## Crystals that contain gallium: formation energy, transverse speed of sound and bulk modulus

The table below lists the formation energy, transverse speed of sound and bulk modulus of 11 crystals that contain gallium, calculated with PET-MAD-S 1.6 in UPET.

| crystal | structure | formation energy (eV/atom) | transverse speed of sound (km/s) | bulk modulus (GPa) |
|---|---|---|---|---|
| GaInBiAs | R3m | -0.21 | 2.0 | 47.1 |
| GaIn2Sb3 | I-4m2 | -0.22 | 2.1 | 43.9 |
| Ga3In3Sb5P | Pm | -0.24 | 2.2 | 47.9 |
| AlGa3InSb5 | R3m | -0.23 | 2.2 | 46.8 |
| GaIn2As3 | Imm2 | -0.39 | 2.3 | 57.1 |
| Ga4Sb3P | P-43m | -0.26 | 2.5 | 54.3 |
| AlGa7Sb4As4 | P3m1 | -0.30 | 2.6 | 56.0 |
| Y4GaN5 | R-3m | -1.59 | 3.7 | 157.8 |
| Al3Ga2AsP4 | R3m | -0.63 | 3.7 | 76.6 |
| AlGa2AsN2 | C222_1 | -0.50 | 3.8 | 132.8 |
| YAl3Ga2N6 | Cm | -1.25 | 4.3 | 179.0 |

Among the entries, YAl3Ga2N6 has the highest bulk modulus, at 179.0 GPa, and GaIn2Sb3 has the lowest bulk modulus, at 43.9 GPa. In general, the bulk modulus is lower where the formation energy is higher.

A counterexample is provided by GaInBiAs and GaIn2Sb3. The former has the higher formation energy, -0.21 eV/atom as opposed to -0.22 eV/atom, but the higher bulk modulus, 47.1 GPa as opposed to 43.9 GPa. For the rest of the table the mean bulk modulus is 53.7 GPa, whereas for the 3 crystals that contain nitrogen it is 156.5 GPa.